Band gaps of crystals that contain tellurium

The following 8 crystals that contain tellurium are listed with their band gaps, as calculated in the unnamed plane-wave code with PBE0. The column of mean atomic mass follows directly from each formula.

```
crystal     structure  band gap (eV)  mean atomic mass (u)
MgTe      zinc blende           3.91                    76
BaTe        rock salt           3.00                   132
Li2Te    antifluorite           3.84                    47
NbTe          WC type           0.00                   110
MgTe         wurtzite           3.95                    76
SrTe        rock salt           3.15                   108
ZnTe      zinc blende           2.76                    96
K2Te     antifluorite           3.58                    69
```

Of the crystals listed, MgTe (wurtzite) has the largest band gap and NbTe the smallest. The table shows a tendency toward a lower mean atomic mass in crystals with a larger band gap. Against the tendency: band gap 3.95 eV for MgTe (wurtzite) and 3.84 eV for Li2Te, mean atomic mass 76 u and 47 u. The mean atomic mass of MgTe (wurtzite) is thus higher despite its larger band gap.